Band gaps of crystals of space group Pnma that contain sulfur

We calculated the band gaps of 8 crystals of space group Pnma that contain sulfur with HSE06, using VASP 6.6.1. The results are listed below. Structure relaxation was done separately, with r2SCAN, before these runs. The mean atomic mass is not a calculated result. It follows directly from the formula.

```
crystal  band gap (eV)  mean atomic mass (u)
LaLuS3             3.4                  82.0
TlAgS              1.1                 114.8
LuScS3             2.7                  63.2
Ca3GeS             1.1                  45.0
SnS                1.4                  75.4
BaZrS3             1.6                  64.9
CuSbS2             1.6                  62.4
Lu2S3              1.5                  89.2
```

In this table the band gap and the mean atomic mass show no clear relation.